## Crystals that contain arsenic compared by minimum optical phonon frequency and volume per atom

None of the values below were measured. The minimum optical phonon frequency and volume per atom of these 6 crystals that contain arsenic were calculated with rev-vdW-DF2 in VASP.

| crystal | min. optical phonon at Γ (cm⁻¹) | volume per atom (Å³) |
|---|---|---|
| NaAl2As2 (R-3m) | -38.01 | 22.4 |
| SiPbSbAs (R3m) | 37.49 | 33.5 |
| KSn2AsBr2 (P-6m2) | 46.58 | 30.9 |
| WAs2 (I4/mmm) | 120.48 | 18.3 |
| Al2TlAsC (P4mm) | 60.93 | 20.7 |
| B3AsN2 (R32) | 20.51 | 13.3 |

SiPbSbAs tops the list for volume per atom with 33.5 Å³, while B3AsN2 comes last with 13.3 Å³. Knowing the volume per atom of a crystal here says little about its minimum optical phonon frequency. Any negative entry among these phonon frequencies should be read as an imaginary frequency. Its presence tells us that the crystal, arranged this way, is not stable.